The mean nearest-neighbour distance, density and formation energy given below for 11 crystals of space group P4/mmm that contain oxygen come from calculations with PBE in SIESTA. The mean atomic mass listed in the table is taken from the formula rather than from the calculations.

\begin{tabular}{lrrrr}
\hline
crystal & mean atomic mass (u) & mean nearest-neighbour distance (Å) & density (g/cm³) & formation energy (eV/atom) \\
\hline
Ba3CaP2O & 75.72 & 2.732 & 3.700 & -1.3633 \\
SrCoSO2 & 42.12 & 2.215 & 4.760 & -1.2727 \\
KYZr2O6 & 40.64 & 2.219 & 4.816 & -3.2414 \\
Mg2ZrHfO6 & 41.43 & 2.213 & 5.013 & -2.6332 \\
SrZnO2 & 46.25 & 2.414 & 5.342 & -1.9027 \\
Ca2TaSbO6 & 47.89 & 2.201 & 5.468 & -2.2925 \\
Sr2TiTaO6 & 50.01 & 2.147 & 6.440 & -3.1885 \\
SrNb2PbO6 & 57.66 & 2.201 & 7.054 & -2.5136 \\
Ba2HfTiO6 & 59.70 & 2.194 & 7.077 & -3.3523 \\
CdSnO2 & 65.78 & 2.471 & 7.152 & -0.9883 \\
LuAl2BiO6 & 53.39 & 2.020 & 8.394 & -2.6787 \\
\hline
\end{tabular}

The mean nearest-neighbour distance and the formation energy broadly rise together: a larger mean nearest-neighbour distance usually comes with a higher formation energy. KYZr2O6 and Ca2TaSbO6 run against this tendency. Although the mean nearest-neighbour distance of KYZr2O6 is larger, 2.219 Å as against 2.201 Å, its formation energy (−3.2414 eV/atom) is lower than that of Ca2TaSbO6 (−2.2925 eV/atom). SrCoSO2 and Mg2ZrHfO6 differ little in mean nearest-neighbour distance, at 2.215 Å and 2.213 Å, but clearly in formation energy, at −1.2727 eV/atom and −2.6332 eV/atom.